Point defects in crystals that contain oxygen: maximum atomic spin moment and maximum gap near the Fermi level

The table below gives the maximum atomic spin moment and maximum gap near the Fermi level of 8 point defects in crystals that contain oxygen. I calculated all values with TASK in GPAW 26.7.0. The structures used here had previously been relaxed with PBE.

```
crystal  crystal structure                                            defect  max. spin moment of an atom (μB)  max. gap near the Fermi level (eV)
ZnGeO3                 R-3                                            25% Ga                              0.10                               3.573
CaRh2O4             spinel                                           12.5% F                              0.80                               1.010
HfGeO4              I4_1/a                         V-doped, cell of 24 atoms                              1.19                               0.977
Hf3GeO8              P-43m                  F interstitial, cell of 25 atoms                              0.08                               5.559
BaTiO3                 R3m                                           16.7% N                              0.37                               1.212
MgZnO2                  Cm   25% Li, −2% biaxial strain in the (10-10) plane                              0.16                               3.554
BaZrO3                Cmmm  16.7% N, +0.8% biaxial strain in the (110) plane                              0.33                               2.463
ZrO2              P4_2/nmc                                             25% N                              0.34                               1.041
```

At 5.559 eV, the maximum gap near the Fermi level of the F interstitial in Hf3GeO8 is the largest in the set. The smallest maximum gap near the Fermi level belongs to V-doped HfGeO4, with 0.977 eV. A larger maximum atomic spin moment usually goes with a smaller maximum gap near the Fermi level in this table. The tendency does not hold for BaTiO3 with 16.7% N and ZrO2 with 25% N. The maximum atomic spin moment is 0.37 μB for BaTiO3 with 16.7% N and 0.34 μB for ZrO2 with 25% N, so it is larger for BaTiO3 with 16.7% N, whereas the maximum gap near the Fermi level of BaTiO3 with 16.7% N (1.212 eV) is larger than that of ZrO2 with 25% N (1.041 eV). Taking the 3 crystals that contain germanium as a group, I obtain a mean maximum gap near the Fermi level of 3.370 eV, against 1.856 eV for all other entries.